# Point defects in crystals that contain indium: maximum gap near the Fermi level and maximum atomic spin moment

This memo covers 6 point defects in crystals that contain indium. Their maximum gap near the Fermi level and maximum atomic spin moment were calculated with VASP 6.6.1 using PBE+D4, and the results are tabulated below. Before these calculations, all structures had been relaxed using PBE.

| crystal | crystal structure | defect | max. gap near the Fermi level (eV) | max. spin moment of an atom (μB) |
|---|---|---|---|---|
| InAgO2 | R-3m | Ag-on-In antisite, cell of 28 atoms | 0.3 | 0.598 |
| InAlN2 | R3m | Al vacancy, cell of 27 atoms | 0.6 | 0.404 |
| AlInO3 | Imma | 16.7% N | 0.7 | 0.541 |
| InGaZnO4 | R3m | N-doped, cell of 28 atoms | 0.8 | 0.392 |
| In2TeSe | – | 25% P, sheet | 0.8 | 0.189 |
| LuGaIn2O6 | R3 | Ga vacancy, cell of 39 atoms | 1.9 | 0.325 |

Broadly, maximum gap near the Fermi level and maximum atomic spin moment move in opposite directions: where the maximum gap near the Fermi level is larger, the maximum atomic spin moment is usually smaller. Compare AlInO3 with 16.7% N with the Al vacancy in InAlN2: maximum gap near the Fermi level 0.7 eV against 0.6 eV, maximum atomic spin moment 0.541 μB against 0.404 μB. Here the larger maximum gap near the Fermi level comes with a larger maximum atomic spin moment, contrary to the tendency. For maximum gap near the Fermi level, the extremes are the Ga vacancy in LuGaIn2O6 at 1.9 eV and the Ag-on-In antisite in InAgO2 at 0.3 eV, the former being the largest and the latter the smallest in the table.